## Electron affinity, ionisation energy and minimum direct gap of films that contain tin

For 7 films that contain tin, electron affinity, ionisation energy and minimum direct gap were computed at the r2SCAN level with the unnamed code, as listed below. Structures were relaxed beforehand with PBEsol.

```
crystal	crystal structure	film	electron affinity (eV)	ionisation energy (eV)	minimum direct gap (eV)
Ge3Sn(11-20)	P3m1	4.2 Å, H-capped	2.69	5.520	3.1
Si2Ge3Sn(11-20)	P3m1	4.0 Å, H-capped	2.83	5.128	2.3
SiGe2Sn(11-20)	P3m1	8.2 Å, H-capped	3.36	4.843	1.7
SiGeSn2(11-20)	R3m	6.4 Å, H-capped	3.55	4.880	1.5
Si4Ge3SnC2(010)	Cm	3.6 Å	4.01	5.046	1.1
Ge4Sn2Te3Se3(010)	Cm	6.3 Å	4.17	4.809	0.8
Sn3N4(0001)	P6_3/m	3.4 Å	4.80	6.324	1.7
```

A larger minimum direct gap tends to go with a smaller electron affinity in this set. Counterexample: Sn3N4(0001), minimum direct gap 1.7 eV, electron affinity 4.80 eV, against Si4Ge3SnC2(010), minimum direct gap 1.1 eV, electron affinity 4.01 eV. The minimum direct gap is larger for Sn3N4(0001), the electron affinity larger. Of all entries, Ge3Sn(11-20) reaches the largest minimum direct gap (3.1 eV), while Ge4Sn2Te3Se3(010) has the smallest (0.8 eV).